## Values of distance to the site's neighbours and substitution energy for a set of aluminium-doped crystals

Each row of the table is one of 11 aluminium-doped crystals. The distance to the site's neighbours and substitution energy are given for each. The calculations used MACE-MPA-0 and were run in MACE.

```
crystal,crystal structure,defect,mean distance to neighbours (Å),substitution energy (eV)
GaFeCo2,Heusler,"Al-doped, cell of 32 atoms",2.4775,-0.4
SiGe5,C2/m,"Al-doped, cell of 24 atoms",2.4709,0.3
ZrTi2Pb3O9,Cmm2,"Al-doped, cell of 30 atoms",1.7908,2.0
TiNiSi4,R-3m,"Al-doped, cell of 24 atoms",2.5686,0.4
SiSnC2,P3m1,"Al-doped, cell of 36 atoms",2.0857,-0.1
MgCuSn,half-Heusler,"Al-doped, cell of 24 atoms",2.6237,0.4
CaHg,CsCl type,"Al-doped, cell of 32 atoms",3.2793,0.7
Ti3Si3N8,P-6,"Al-doped, cell of 28 atoms",1.8753,0.5
ZnS,P6_3mc,"Al-doped, +1.6% biaxial strain in the (0001) plane, cell of 32 atoms",2.3000,-0.4
Si5Ge,P-3m1,"Al-doped, cell of 48 atoms",2.4375,0.5
ZnCo2S4,spinel,"Al-doped, cell of 28 atoms",2.3015,-0.6
```

In this set, Al-doped CaHg has the largest distance to the site's neighbours: 3.2793 Å. Al-doped ZrTi2Pb3O9 lies at the other end, with 1.7908 Å. Now compare distance to the site's neighbours and substitution energy. In this table there is no clear relation between them. Split the table in two. The 3 crystals that contain titanium have a mean distance to the site's neighbours of 2.0782 Å. The others have a mean of 2.4970 Å. These are neutral defects. Their energies are given for atoms exchanged with the pure elements.